Table of minimum optical phonon frequency and volume per atom for crystals that contain selenium

The table below lists the calculated minimum optical phonon frequency and volume per atom of 14 crystals that contain selenium, obtained with PET-OMAD-S in UPET.

```
crystal,structure,min. optical phonon at Γ (cm⁻¹),volume per atom (Å³)
Ge3SnSe4,C2/m,-66.3,22.6
CaCrSe4,I4_1/amd,-26.7,27.1
CdHgSeS,P3m1,26.4,26.7
Mg2PbTe2Se,Imm2,29.8,34.8
Zn3Be2Te3Se2,R3m,34.1,23.4
PtPbTeSe,R3m,43.4,24.2
HgPb2SeS2,P-3m1,45.9,24.5
Zn4TeSe2S,Cm,46.7,22.9
Sc2Sb2Te5Se,Cm,47.9,29.6
Zn2InAgSe4,I-42m,48.5,24.7
ZnCd3SeS3,R3m,48.8,24.0
Sc2CdSe4,I-4,49.4,28.8
NaLiSc2Se4,P4/mmm,52.9,20.4
LiGaSe2,I-42d,67.7,23.0
```

Reading down the column, LiGaSe2 has the highest minimum optical phonon frequency, 67.7 cm⁻¹, and Ge3SnSe4 the lowest, -66.3 cm⁻¹. Plotted against each other, minimum optical phonon frequency and volume per atom would show no clear trend in this table.

In the table, a negative frequency stands for an imaginary one. An imaginary frequency means that the structure is not stable in this form.